# Crystals of space group Imm2, calculated maximum zone-centre phonon frequency without LO shift, minimum optical phonon frequency and Debye temperature

Calculated values of maximum zone-centre phonon frequency without LO shift, minimum optical phonon frequency and Debye temperature are given below for 11 crystals of space group Imm2. All calculations used PBE and were run in CP2K.

| crystal | max. phonon at Γ, no LO shift (cm⁻¹) | min. optical phonon at Γ (cm⁻¹) | elastic Debye temperature (K) |
|---|---|---|---|
| Ga2InSbP2 | 340.0 | 79.43 | 302 |
| Al2GaAsP2 | 427.3 | 97.47 | 443 |
| Ge9Pb | 263.3 | 38.60 | 284 |
| SiSn | 415.8 | 68.66 | 283 |
| Al3Sb2As | 335.1 | 67.24 | 314 |
| GaIn2AsN2 | 533.3 | 80.01 | 343 |
| Al3AsP2 | 425.9 | 112.98 | 481 |
| TiMoN2 | 611.3 | 241.01 | 867 |
| GaIn2As2P | 310.0 | 13.60 | 267 |
| AlGaInP3 | 418.6 | 85.72 | 393 |
| TaNbP2 | 392.0 | 157.30 | 481 |

TiMoN2 shows the highest Debye temperature in the table, at 867 K, whilst GaIn2As2P shows the lowest, at 267 K. Crystals whose Debye temperature is higher mostly show a higher minimum optical phonon frequency as well. Compare Ge9Pb with SiSn: Debye temperature 284 K against 283 K, minimum optical phonon frequency 38.60 cm⁻¹ against 68.66 cm⁻¹. Here the higher Debye temperature comes with a lower minimum optical phonon frequency, contrary to the tendency.